# Table of estimated Vickers hardness, density and Poisson's ratio for crystals of space group Cm that contain tin

For 8 crystals of space group Cm that contain tin, we calculated the estimated Vickers hardness, density and Poisson's ratio with PET-OMAD-S, using UPET. The results are collected in the table. The mean atomic mass follows from the formula of each crystal, so it is not a calculated result.

| crystal | mean atomic mass (u) | estimated Vickers hardness (GPa) | density (g/cm³) | Poisson's ratio |
|---|---|---|---|---|
| Si2Sn | 58 | 4.88 | 4.0 | 0.288 |
| SiGe9Sn2 | 77 | 5.01 | 5.2 | 0.263 |
| Ge11Sn | 76 | 5.34 | 5.3 | 0.252 |
| Si4GeSn | 51 | 5.71 | 3.7 | 0.278 |
| Si10GeSn | 39 | 6.66 | 3.1 | 0.268 |
| Si3Ge3SnC | 54 | 7.68 | 4.7 | 0.259 |
| Si5SnC2 | 35 | 9.17 | 3.6 | 0.270 |
| Ge5SnC6 | 46 | 18.78 | 6.1 | 0.202 |

- On the whole, the density falls as the Poisson's ratio rises: where the Poisson's ratio is higher, the density is mostly lower.
- Si2Sn and Si10GeSn go against this tendency. The Poisson's ratio is 0.288 for Si2Sn and 0.268 for Si10GeSn, so it is higher for Si2Sn, but the density of Si2Sn is higher: 4.0 g/cm³ compared with 3.1 g/cm³.
- On average, the Poisson's ratio is 0.244 for the 3 crystals that contain carbon. For the remaining crystals it is 0.270.